**Debye temperature, minimum optical phonon frequency, volume per atom and bulk modulus of crystals that contain sulfur**

For 13 crystals that contain sulfur, the table gives the Debye temperature, minimum optical phonon frequency, volume per atom and bulk modulus. The calculations used PBEsol as implemented in the unnamed plane-wave code.

| crystal | structure | elastic Debye temperature (K) | min. optical phonon at Γ (cm⁻¹) | volume per atom (Å³) | bulk modulus (GPa) |
|---|---|---|---|---|---|
| Sc2SeS | R-3m | 418.63 | 171.38 | 18.3 | 98.2 |
| ZnBe3SeS3 | R3m | 500.28 | 67.11 | 16.1 | 85.4 |
| AlTlCu2SeS3 | P1 | 270.49 | 60.85 | 20.6 | 73.1 |
| Mn2ZnS3 | Immm | 392.59 | 84.95 | 15.5 | 67.4 |
| ZnHgS2 | P3m1 | 226.69 | 19.65 | 22.1 | 66.7 |
| Zn3Hg2SeS4 | R3m | 234.62 | 20.63 | 22.2 | 66.3 |
| Zn3TeSeS | Imm2 | 271.38 | 55.19 | 23.0 | 62.9 |
| Cd2HgS3 | P3m1 | 197.20 | 27.22 | 24.9 | 61.1 |
| Zn2Cd2TeS3 | R3m | 221.47 | 22.47 | 23.9 | 58.6 |
| Zn2Hg2TeSe2S | P3m1 | 184.30 | 19.54 | 25.9 | 54.0 |
| Sr2Sb2S3O2 | C2/m | 282.21 | 30.02 | 21.3 | 49.2 |
| Ag2HgSnTe3S | Cc | 155.07 | 19.23 | 30.4 | 46.6 |
| Na2BeSnS4 | I-4 | 248.41 | 85.84 | 22.1 | 35.8 |

The volume per atom ranges from 15.5 Å³ for Mn2ZnS3 to 30.4 Å³ for Ag2HgSnTe3S. Crystals with a larger volume per atom mostly have a lower Debye temperature. The tendency does not hold for Zn3TeSeS and ZnHgS2. Although the volume per atom of Zn3TeSeS is larger (23.0 Å³ against 22.1 Å³), its Debye temperature is higher (271.38 K against 226.69 K). For the 4 crystals that contain tellurium, the mean volume per atom is 25.8 Å³, against 20.3 Å³ for the rest.